Results for crystals that contain nitrogen: minimum optical phonon frequency, volume per atom and band gap

Each row gives minimum optical phonon frequency, volume per atom and band gap for one of 16 crystals that contain nitrogen. The values come from r2SCAN calculations in the unnamed plane-wave code.

\begin{tabular}{lrrr}
\hline
crystal & min. optical phonon at Γ (cm⁻¹) & volume per atom (Å³) & band gap (eV) \\
\hline
TaNb3N4 (P-6m2) & 110.9 & 10.6 & 0.0 \\
Ga2InAs2N (P3m1) & 45.2 & 20.6 & 0.0 \\
LaY4N5 (R-3m) & 52.1 & 15.4 & 0.5 \\
Sn3N4 (P6\_3/m) & 61.9 & 16.6 & 0.5 \\
Hf2WCN2 (P3m1) & 83.0 & 11.4 & 0.0 \\
Ga2BiN3 (P3m1) & 27.1 & 14.0 & 0.0 \\
Ti2N (CdI2 type) & 197.0 & 12.3 & 0.0 \\
TiNb2CN2 (P-6m2) & 135.0 & 10.7 & 0.0 \\
VMo3N4 (P-6m2) & 115.9 & 9.7 & 0.0 \\
Sc4InN5 (R-3m) & 101.6 & 11.6 & 0.8 \\
Sc8Al2GaInN12 (P-1) & 124.1 & 10.8 & 1.2 \\
TiNbN2 (P-3m1) & 127.2 & 10.1 & 0.0 \\
Ga3AlN4 (P3m1) & 111.1 & 11.1 & 2.8 \\
TiWN2 (P-6m2) & 221.5 & 9.9 & 0.0 \\
YSc2In2N5 (Immm) & 99.6 & 12.6 & 1.5 \\
Ca3LiMgB3N6 (R-3m) & 127.9 & 12.0 & 2.6 \\
\hline
\end{tabular}

Crystals with a higher minimum optical phonon frequency mostly have a smaller volume per atom. The tendency does not hold for Ti2N and TaNb3N4. Here Ti2N has the higher minimum optical phonon frequency, 197.0 cm⁻¹ against 110.9 cm⁻¹, but a larger volume per atom, 12.3 Å³ against 10.6 Å³. The same happens for TiNb2CN2 and VMo3N4. Of the two, TiNb2CN2 has the higher minimum optical phonon frequency (135.0 cm⁻¹ vs. 115.9 cm⁻¹). Its volume per atom is still larger (10.7 Å³ vs. 9.7 Å³). The minimum optical phonon frequency ranges from 27.1 cm⁻¹ for Ga2BiN3 to 221.5 cm⁻¹ for TiWN2. Of the crystals listed, 4 contain titanium. Their mean minimum optical phonon frequency is 170.2 cm⁻¹, against 88.4 cm⁻¹ for the others.